For 10 crystals of space group P3m1 that contain hydrogen, we calculated minimum direct gap and lattice parameter a with LDA, using GPAW. The results are given in the following table.

\begin{tabular}{lrr}
\hline
crystal & minimum direct gap (eV) & a (Å) \\
\hline
AlH2N & 4.7 & 3.12 \\
GaH2N & 3.4 & 3.20 \\
InH2N & 1.9 & 3.50 \\
CaGeBH & 1.7 & 3.63 \\
CaGaGeH & 0.9 & 4.07 \\
SrGaGeH & 0.4 & 4.17 \\
SrAlSiH & 1.3 & 4.18 \\
SrAlGeH & 1.3 & 4.20 \\
BaAlSiH & 1.2 & 4.27 \\
BaAlGeH & 1.2 & 4.30 \\
\hline
\end{tabular}

The lattice parameter a and the minimum direct gap tend to move in opposite directions: a larger lattice parameter a usually comes with a smaller minimum direct gap. Against this trend, SrAlGeH has a larger lattice parameter a than CaGaGeH (4.20 Å versus 4.07 Å), and still the minimum direct gap of SrAlGeH is larger: 1.3 eV against 0.9 eV. If the table is split into the 3 crystals that contain nitrogen and the remainder, the mean lattice parameter a is 3.27 Å in the first group and 4.12 Å in the second.